Computed mean nearest-neighbour distances across crystals of three elements

We report the mean nearest-neighbour distances of 15 crystals of three elements. The values were obtained from MACE-MPA-0 calculations in MACE 0.3.16. The column for mean atomic mass is derived from the formula, not from the calculations.

| crystal | structure | mean nearest-neighbour distance (Å) | mean atomic mass (u) |
|---|---|---|---|
| Ge2Sb2Te5 | Cm | 2.85 | 114.09 |
| In5SbAs4 | Cm | 2.70 | 99.55 |
| LiSbS2 | P4/mmm | 2.62 | 48.21 |
| AlIn6As7 | Cm | 2.62 | 88.60 |
| TiSnSe4 | I-4m2 | 2.58 | 80.41 |
| Sc2CdS4 | spinel | 2.57 | 47.22 |
| Al5GaAs6 | P31m | 2.48 | 54.51 |
| Mn2FeCo5 | I4/mmm | 2.47 | 57.55 |
| TaIrSi2 | Pmn2_1 | 2.47 | 107.33 |
| BaBiO3 | Fm-3m | 2.40 | 78.86 |
| Zn2CdO3 | I4/mmm | 2.13 | 48.53 |
| VInO3 | R3c | 2.05 | 42.75 |
| GaInO3 | R32 | 2.05 | 46.51 |
| ZrGe3O8 | Cmmm | 1.93 | 36.43 |
| TiSn3O8 | P3m1 | 1.88 | 44.33 |

- There is a tendency for the mean nearest-neighbour distance to be larger where the mean atomic mass is higher.
- TaIrSi2 and LiSbS2 run against this tendency. TaIrSi2 has the higher mean atomic mass of the two (107.33 u against 48.21 u), yet its mean nearest-neighbour distance is smaller (2.47 Å against 2.62 Å).
- A similar mean atomic mass does not guarantee a similar mean nearest-neighbour distance. Sc2CdS4 and GaInO3 have a mean atomic mass of 47.22 u and 46.51 u but a mean nearest-neighbour distance of 2.57 Å and 2.05 Å.
- Across the table, the mean nearest-neighbour distance spans from 1.88 Å for TiSn3O8 up to 2.85 Å for Ge2Sb2Te5.